# Table: maximum shift of a host atom and outward shift of the neighbours of vanadium vacancies

Calculated maximum shift of a host atom and outward shift of the neighbours for 14 vanadium vacancies are tabulated here. Method: PET-MAD-S 1.6, program: UPET.

```
crystal,crystal structure,defect,max. shift of a host atom (Å),mean outward shift of neighbours (Å)
ZrVSi,P4/nmm,"V vacancy, cell of 23 atoms",0.022,-0.02
V4W3,I4/mmm,"V vacancy (site 2 of 2), cell of 34 atoms",0.049,-0.04
V2AlC,P6_3/mmc,"V vacancy, cell of 31 atoms",0.061,-0.01
ZrVP,Pnma,"V vacancy, cell of 23 atoms",0.065,0.00
TiVC2,R-3m,"V vacancy, cell of 27 atoms",0.066,0.02
NbVC2,R-3m,"V vacancy, cell of 27 atoms",0.069,0.03
V2C,CdI2 type,"V vacancy, +2.25% biaxial strain in the (0001) plane, cell of 26 atoms",0.073,0.04
Ta2V,I4/mmm,"V vacancy, cell of 26 atoms",0.076,-0.08
NbVC,P3m1,"V vacancy, cell of 26 atoms",0.107,0.08
TaVC2,P4/mmm,"V vacancy, cell of 31 atoms",0.115,0.04
V15Ru,Pm-3m,"V vacancy (site 1 of 4), cell of 31 atoms",0.117,-0.12
V,bcc,"V vacancy, cell of 31 atoms",0.122,-0.12
TaNbVC3,P3m1,"V vacancy, cell of 23 atoms",0.125,0.03
V3Si,Pm-3n,"V vacancy, cell of 31 atoms",0.160,0.00
```

The maximum shift of a host atom is largest for the V vacancy in V3Si and smallest for the V vacancy in ZrVSi, at 0.160 Å and 0.022 Å. Knowing the outward shift of the neighbours of a crystal here says little about its maximum shift of a host atom.